### Results for crystals of space group P3m1: mean nearest-neighbour distance and formation energy

Calculated mean nearest-neighbour distance and formation energy (method WC, code Quantum ESPRESSO) are tabulated for 11 crystals of space group P3m1.

```
crystal   mean nearest-neighbour distance (Å)  formation energy (eV/atom)
AlGaAsN                                 2.087                       -0.27
Ti2Ta2CN                                2.125                       -0.96
Ta2Nb2CN                                2.169                       -0.79
Si5Ge                                   2.363                        0.00
Si5Sn                                   2.389                        0.10
Si3Ge2Sn                                2.409                        0.08
Si3Sn                                   2.414                        0.14
LuAlP2                                  2.437                       -0.69
AlInSbP                                 2.490                       -0.19
Cd3TeS2                                 2.566                       -0.50
SrMg2AsP                                2.729                       -0.99
```

The formation energy ranges from -0.99 eV/atom for SrMg2AsP to 0.14 eV/atom for Si3Sn. There is no clear relation between mean nearest-neighbour distance and formation energy in this table. Splitting the table into the 4 crystals that contain silicon and the rest gives mean formation energies of 0.08 eV/atom and -0.63 eV/atom.